### Table of minimum optical phonon frequency and Fermi velocity for crystals of three elements

We calculated minimum optical phonon frequency and Fermi velocity for 10 crystals of three elements. The method was PBE. The program was VASP 6.6.1. The results are listed below. The mean atomic mass is not a result of the calculations. It follows from the formula.

| crystal | min. optical phonon at Γ (cm⁻¹) | mean atomic mass (u) | mean Fermi velocity (×10⁵ m/s) |
|---|---|---|---|
| CoRu2W (P4/mmm) | 114.2 | 111.2 | 3.875 |
| FeRu2Pb (Heusler) | 159.9 | 116.3 | 3.820 |
| InAuSb2 (P3m1) | 26.9 | 138.8 | 5.946 |
| TiAlNi2 (Heusler) | 112.9 | 48.1 | 3.025 |
| Ta2CN (P-6m2) | 126.1 | 97.0 | 3.873 |
| AlCo2W (P4/mmm) | 150.6 | 82.2 | 3.820 |
| Li2LuMg (Heusler) | 154.4 | 53.3 | 3.069 |
| ZnCuSe2 (R3m) | 53.4 | 71.7 | 4.214 |
| GaAg2Pt (F-43m) | 92.7 | 120.1 | 10.165 |
| CdAg2Sn (P3m1) | 29.2 | 111.7 | 8.900 |

The minimum optical phonon frequency ranges from 26.9 cm⁻¹ for InAuSb2 to 159.9 cm⁻¹ for FeRu2Pb. Where the Fermi velocity is higher, the minimum optical phonon frequency is usually lower. FeRu2Pb and TiAlNi2 run against this tendency. The Fermi velocity of FeRu2Pb is higher, at 3.820 ×10⁵ m/s against 3.025 ×10⁵ m/s. Yet its minimum optical phonon frequency is higher, at 159.9 cm⁻¹ against 112.9 cm⁻¹. GaAg2Pt and InAuSb2 are a further exception. GaAg2Pt has the higher Fermi velocity, at 10.165 ×10⁵ m/s against 5.946 ×10⁵ m/s. Its minimum optical phonon frequency is still higher, at 92.7 cm⁻¹ against 26.9 cm⁻¹.